The table lists maximum gap near the Fermi level and defect formation energy for 6 tin vacancies. All values were calculated with PBE in CP2K.

```
crystal      crystal structure                                                      defect  max. gap near the Fermi level (eV)  defect formation energy (eV)
CdSnCl6                      –                         Sn vacancy, sheet, cell of 31 atoms                                1.00                           8.1
Al2SnPbO6                   R3                                Sn vacancy, cell of 39 atoms                                0.95                           4.5
Si4SnC5                  I-4m2                                Sn vacancy, cell of 49 atoms                                0.73                           2.8
HfSn2Se2S4                   –  Sn vacancy (next to 3 S and 3 Se), sheet, cell of 26 atoms                                0.48                           2.1
Sn4PbTe5                I4/mmm                  Sn vacancy (site 1 of 2), cell of 29 atoms                                0.37                           1.5
Ge2Sn4Te5Se               P3m1                  Sn vacancy (site 4 of 4), cell of 35 atoms                                0.39                           0.8
```

The maximum gap near the Fermi level ranges from 0.37 eV for the Sn vacancy in Sn4PbTe5 to 1.00 eV for the Sn vacancy in CdSnCl6. Most pairs of crystals follow one pattern. The one with the larger maximum gap near the Fermi level also has the higher defect formation energy. Compare the Sn vacancy in Ge2Sn4Te5Se and the Sn vacancy in Sn4PbTe5. The maximum gap near the Fermi level is larger for the Sn vacancy in Ge2Sn4Te5Se (0.39 eV) than for the Sn vacancy in Sn4PbTe5 (0.37 eV). The defect formation energy is lower for the Sn vacancy in Ge2Sn4Te5Se (0.8 eV) than for the Sn vacancy in Sn4PbTe5 (1.5 eV). The defects are neutral. Their energies are for atoms exchanged with the pure elements.